# Band gaps of crystals that contain scandium

We calculated the band gaps of 9 crystals that contain scandium with r2SCAN+SOC in VASP 6.6.1, and the results are listed below. The atomic positions and cell shapes were relaxed in advance, using PBEsol. The mean atomic mass is fixed by the formula, so it is not a calculated result like the rest.

| crystal | band gap (eV) | mean atomic mass (u) |
|---|---|---|
| ScAuGe (P6_3mc) | 0.0 | 104.9 |
| Sc3InN (Pm-3m) | 0.0 | 52.7 |
| ScInN2 (P3m1) | 1.9 | 46.9 |
| ScGaN2 (P3m1) | 2.6 | 35.7 |
| CuScO2 (P6_3/mmc) | 2.6 | 35.1 |
| ScN (rock salt) | 0.3 | 29.5 |
| ScAlN2 (P3m1) | 3.7 | 25.0 |
| ScAl2N3 (P3m1) | 3.4 | 23.5 |
| ScCN2F (Cmcm) | 2.3 | 20.8 |

A higher mean atomic mass mostly goes with a smaller band gap in this table, although the trend is not strict. Not all crystals follow this pattern. The mean atomic mass is higher for ScGaN2 (35.7 u) than for ScN (29.5 u), whereas the band gap of ScGaN2 (2.6 eV) is larger than that of ScN (0.3 eV).